Calculated Poisson's ratio, lattice parameter a and shear modulus for crystals of space group R3m

Below are the Poisson's ratio, lattice parameter a and shear modulus of 8 crystals of space group R3m. Each value was computed with vdW-DF-C09 in SIESTA.

```
crystal,Poisson's ratio,a (Å),shear modulus (GPa)
Al2PN,0.2868,3.48,55
GaBP2,0.2108,3.54,78
InBSbP,0.2495,3.94,44
GaAlAs2,0.2589,4.04,40
CdPbSeS,0.3317,4.10,24
Zn2AsI,0.3442,4.17,14
GaAlSb2,0.2652,4.37,29
BiSb,0.2826,4.46,20
```

There is a general tendency for the shear modulus to be lower where the Poisson's ratio is higher. The tendency does not hold for Al2PN and GaAlAs2. The Poisson's ratio of Al2PN, 0.2868, is higher than that of GaAlAs2, 0.2589, but its shear modulus, 55 GPa, is higher than the 40 GPa of GaAlAs2. The Poisson's ratio ranges from 0.2108 for GaBP2 to 0.3442 for Zn2AsI.